We look at the band gaps of 6 crystals of space group P2_1/c. The numbers are calculated, not measured. The method is LDA, and the program is CP2K. Before these calculations, all structures had been relaxed with HSE06+D3. The mean atomic mass follows from the formula, not from the calculations.

```
crystal  mean atomic mass (u)  band gap (eV)
H7C11N                   8.06           2.18
HC2                      8.34           2.51
MgH6C2                   6.04           3.57
CdH6C2                  15.83           3.88
HgH6C2                  25.63           4.20
ZnH6C2                  10.61           4.44
```

- Crystals with a larger band gap mostly have a higher mean atomic mass as well. This is a tendency, not a strict rule.
- One exception is MgH6C2 against H7C11N. MgH6C2 has the larger band gap (3.57 eV against 2.18 eV). Yet its mean atomic mass is lower: 6.04 u against 8.06 u.
- The band gap is largest for ZnH6C2 (4.44 eV). It is smallest for H7C11N (2.18 eV).
- The series ZnH6C2 4.44 eV, CdH6C2 3.88 eV, HgH6C2 4.20 eV replaces one element by the next one down its group. The band gap shows no steady trend along it.